## Computed mean nearest-neighbour distance, minimum direct gap and density of crystals of space group P4/nmm

The following mean nearest-neighbour distance, minimum direct gap and density values were obtained from VASP calculations with PBEsol. The set comprised 18 crystals of space group P4/nmm. The mean atomic mass column was taken from the formula, not from the calculations.

| crystal | mean nearest-neighbour distance (Å) | minimum direct gap (eV) | mean atomic mass (u) | density (g/cm³) |
|---|---|---|---|---|
| WMoO6 | 1.8154 | 0.1 | 47 | 5.59 |
| ScGaN2 | 2.0625 | 0.3 | 36 | 5.69 |
| MgHF | 2.0970 | 1.2 | 15 | 2.58 |
| Sc4AlGaN6 | 2.1232 | 0.2 | 30 | 4.73 |
| ZrPbN2 | 2.1293 | 0.6 | 82 | 8.43 |
| ZnPbO2 | 2.1642 | 1.1 | 76 | 7.15 |
| YN | 2.2778 | 1.4 | 51 | 5.70 |
| CuCl | 2.3605 | 1.0 | 49 | 4.30 |
| SrCaF4 | 2.4123 | 6.9 | 34 | 3.85 |
| LuBrO | 2.4619 | 4.3 | 90 | 7.71 |
| Bi2Se2O | 2.5842 | 0.7 | 118 | 8.32 |
| LaBiSe2O | 2.5936 | 0.6 | 104 | 7.08 |
| LaSBr | 2.8887 | 0.9 | 84 | 5.57 |
| Pb2SeS | 2.9562 | 0.2 | 131 | 8.05 |
| KMnBi | 3.0344 | 0.6 | 101 | 5.70 |
| NaMgBi | 3.0532 | 0.2 | 85 | 4.98 |
| RbMgBi | 3.2404 | 0.4 | 106 | 5.03 |
| CsMgBi | 3.2782 | 0.6 | 122 | 5.42 |

Crystals with a larger mean nearest-neighbour distance generally had a higher mean atomic mass as well. The trend did not hold for NaMgBi compared with Bi2Se2O. Although NaMgBi had the larger mean nearest-neighbour distance (3.0532 Å versus 2.5842 Å), its mean atomic mass (85 u) was lower than that of Bi2Se2O (118 u). The tendency also failed for SrCaF4 compared with ZrPbN2. The mean nearest-neighbour distance was larger for SrCaF4, at 2.4123 Å against 2.1293 Å for ZrPbN2, and yet the mean atomic mass of SrCaF4, at 34 u, was lower than the 82 u of ZrPbN2.